**Crystals that contain bromine, calculated band gaps**

The table lists 11 crystals that contain bromine with their band gaps, calculated with LDA in Elk 10.4.9. Prior to these calculations, all structures had been relaxed with PBE+D3(BJ). Mean atomic masses are taken from the formulas, not from the calculations.

| crystal | structure | mean atomic mass (u) | band gap (eV) |
|---|---|---|---|
| MgBr2 | CdI2 type | 61.4 | 4.03 |
| Mg2IBr3 | P3m1 | 69.2 | 2.73 |
| CdIBr | P-4m2 | 106.4 | 1.57 |
| CdHgI2Br2 | Pmm2 | 121.1 | 1.19 |
| AgSbBr4 | P3m1 | 91.5 | 1.11 |
| HgIBr | P-4m2 | 135.8 | 0.66 |
| SrHgPBr | Pmm2 | 99.8 | 0.29 |
| TiBr2 | CdI2 type | 69.2 | 0.00 |
| CuHgBr2 | P-4m2 | 106.0 | 0.00 |
| VInP2Br2 | P-6m2 | 64.6 | 0.00 |
| CuBr2 | P4/mmm | 74.5 | 0.00 |

No tendency linking the mean atomic mass to the band gap can be made out from these values. It is not shown by these calculations that all of the crystals can be made. Some exist only on paper.